Calculated effective hole mass, mean nearest-neighbour distance, minimum direct gap and density of crystals that contain titanium

Below are the effective hole mass, mean nearest-neighbour distance, minimum direct gap and density of 6 crystals that contain titanium. All values were calculated with r2SCAN, using the unnamed plane-wave code.

| crystal | hole mass (mₑ) | mean nearest-neighbour distance (Å) | minimum direct gap (eV) | density (g/cm³) |
|---|---|---|---|---|
| Ce3TiO8 (C2/m) | 2.491 | 2.188 | 2.04 | 6.7 |
| SrTiAl2O6 (I-42m) | 1.065 | 1.956 | 1.98 | 4.8 |
| Ti3Pb2O8 (C2/m) | 0.664 | 1.998 | 2.15 | 6.3 |
| Ti2AlPt2P (R3m) | 0.952 | 2.535 | 0.88 | 8.8 |
| Ti2Sn3O10 (P4_2/mnm) | 1.574 | 1.986 | 2.26 | 5.9 |
| Ti2SiGeO8 (Immm) | 1.681 | 1.842 | 1.62 | 4.7 |

Highest value of density: Ti2AlPt2P, 8.8 g/cm³. Lowest value: Ti2SiGeO8, 4.7 g/cm³. Sorted by the density, the crystals stand in the same order as sorted by the mean nearest-neighbour distance, without exception.